**Crystals that contain selenium: band gaps**

Calculations with LAK in VASP supplied the band gaps for the 8 crystals that contain selenium listed here. Before these calculations, the structures were relaxed with a different method, r2SCAN. Mean atomic masses follow from the chemical formulas and are therefore not computed quantities.

```
crystal      structure  band gap (eV)  mean atomic mass (u)
Pb3Se2S          P-3m1          1.030                135.27
CdHgTeSe          P3m1          0.000                129.89
Sn2Pb3Se4S          Cm          0.635                120.70
TeSe3             Cmmm          0.000                 91.13
SnSeS             Imma          0.976                 76.58
Mg6CdTe4Se3        R3m          2.012                 71.83
CoNiSe3            R-3          0.000                 70.91
NiSe               R3m          0.000                 68.83
```

Although their mean atomic masses are almost equal (71.83 u for Mg6CdTe4Se3, 70.91 u for CoNiSe3), the two differ markedly in band gap, at 2.012 eV and 0.000 eV. In this table, the mean atomic mass and the band gap show no clear relation to each other.